Computed mean nearest-neighbour distance, density and density of states near the Fermi level across crystals that contain tin

Using VASP 6.6.1 with PBEsol, the mean nearest-neighbour distance, density and density of states near the Fermi level were calculated for 14 crystals that contain tin, and the table below gives the values. Derived from the formula alone, the mean atomic mass is not a calculated result.

| crystal | structure | mean nearest-neighbour distance (Å) | density (g/cm³) | DOS within 0.2 eV of the Fermi level (states/eV per atom) | mean atomic mass (u) |
|---|---|---|---|---|---|
| SrCaRuSnO6 | P4mm | 2.1023 | 5.84 | 0.392 | 44.3 |
| Cu2ZnSnS4 | P-42m | 2.3013 | 4.69 | 0.075 | 54.9 |
| HfRuSn2O6 | P4/mmm | 2.1437 | 7.94 | 0.386 | 61.3 |
| SiGe6Sn | R3m | 2.4557 | 5.07 | 0.032 | 72.8 |
| ScCuSn | half-Heusler | 2.6632 | 6.49 | 0.171 | 75.7 |
| ZnCdNiSn | P3m1 | 2.5152 | 7.94 | 0.517 | 88.8 |
| Cu5AuSn2 | Pmm2 | 2.6286 | 10.62 | 0.265 | 94.0 |
| Zn3Ag3Sn2 | Pmm2 | 2.7450 | 8.61 | 0.286 | 94.6 |
| Sn7C | Cm | 2.5297 | 6.12 | 0.265 | 105.4 |
| In2CuSn2 | C2/c | 2.7119 | 7.70 | 0.401 | 106.1 |
| In2Ag3Sn2 | I4mm | 2.9688 | 8.74 | 0.315 | 113.0 |
| CdSnSb2 | P3m1 | 2.7857 | 5.73 | 0.275 | 118.7 |
| SnSb | P4/mmm | 3.0386 | 7.06 | 0.541 | 120.2 |
| SnTe2 | CdI2 type | 3.0301 | 6.87 | 0.538 | 124.6 |

On the whole, a larger mean nearest-neighbour distance goes with a higher mean atomic mass in this table. An exception to the tendency is found in ScCuSn and Sn7C, where the mean nearest-neighbour distance is larger for ScCuSn (2.6632 Å versus 2.5297 Å) while the mean atomic mass of ScCuSn is lower (75.7 u versus 105.4 u). Of all the entries, SnSb reaches the largest mean nearest-neighbour distance and SrCaRuSnO6 the smallest mean nearest-neighbour distance, at 3.0386 Å and 2.1023 Å respectively.

Whether all of these crystals can actually be made is not shown by calculations of this kind, and some of them exist only on paper.